### Transverse speed of sound and elastic constant C33 of crystals of three elements

Below are 7 crystals of three elements. For each, transverse speed of sound and elastic constant C33 were calculated with PBE, using VASP.

```
crystal           transverse speed of sound (km/s)  C33 (GPa)
MgGeN2 (R-3m)                                  5.1     415.80
Cd3Te2Se (P3m1)                                1.6      63.94
In3AsP2 (P3m1)                                 2.4     105.82
Sc2PBr3 (P4/mmm)                               2.9     156.75
Sc3GaN4 (R-3m)                                 4.8     410.01
YGaN2 (P3m1)                                   2.7     173.58
In2AsP (P3m1)                                  2.3     107.39
```

Crystals with a higher transverse speed of sound mostly have a higher elastic constant C33 as well. In3AsP2 does not follow this. Its transverse speed of sound is higher than that of In2AsP, 2.4 km/s against 2.3 km/s. Yet its elastic constant C33 is lower: 105.82 GPa against 107.39 GPa. Split the table by whether the crystals contain nitrogen. The 3 that do have a mean transverse speed of sound of 4.2 km/s. The others have a mean of 2.3 km/s. The transverse speed of sound is highest for MgGeN2 (5.1 km/s) and lowest for Cd3Te2Se (1.6 km/s).